# Table of volume per atom and maximum atomic spin moment for crystals of space group I4/mmm

Using VASP and PBE, we obtained the volume per atom and maximum atomic spin moment of 16 crystals of space group I4/mmm, listed in the table that follows.

```
crystal      volume per atom (Å³)  max. spin moment of an atom (μB)
CrH2                          5.9                              1.55
Ni                           10.8                              0.15
Fe2Ni                        11.4                              2.53
Ta4Ni4Ge7                    14.5                              0.00
Nb4Ni4Ge7                    14.6                              0.00
YAl8Fe4                      14.6                              1.47
ScMn4Al8                     14.6                              1.61
SrGa8Ni4                     15.1                              0.00
Sr2Ni4Cu2P5                  15.2                              0.00
La2Mn10Ni                    16.0                              3.12
YAl4Co4Sn4                   16.4                              0.00
Ca3Cd8Co4                    20.2                              1.26
K2Ni5Sn3                     21.1                              0.00
Ca2Co3Sb4                    21.4                              0.96
Sr2Ga6In4Ni                  22.7                              0.00
YV4Tl8                       22.9                              1.67
```

Ta4Ni4Ge7 (14.5 Å³) and YAl8Fe4 (14.6 Å³) match closely in volume per atom. Their maximum atomic spin moment, however, is 0.00 μB and 1.47 μB, respectively. We find no clear relation between the volume per atom and the maximum atomic spin moment in this table. The mean maximum atomic spin moment is 0.00 μB among the 3 entries that contain strontium and 1.10 μB among those that do not.

As usual for PBE, the calculated volumes are slightly larger than measured, and the densities correspondingly slightly lower. These results say nothing about whether every crystal here can be made. Some are known only from calculations.